This screening covers 10 crystals that contain oxygen. For each crystal, the Poisson's ratio and formation energy were computed at the r2SCAN level using the unnamed plane-wave code.

```
crystal            Poisson's ratio  formation energy (eV/atom)
RuO2 (Pa-3)                  0.275                     -1.1189
AlFeAu2O4 (R-3m)             0.343                     -1.5474
ReO3 (ReO3 type)             0.276                     -1.7570
MoO3 (ReO3 type)             0.274                     -1.9537
Mg2ZnCdO4 (Amm2)             0.383                     -2.0772
NbO (Pm-3m)                  0.246                     -2.2203
LiTa2AgO6 (R32)              0.289                     -2.5575
LuWO4 (Cmmm)                 0.321                     -2.8205
SrCaTi2O6 (Fm-3m)            0.242                     -3.4188
YAlO3 (Imma)                 0.279                     -3.6227
```

The data give no sign of a systematic connection between formation energy and Poisson's ratio.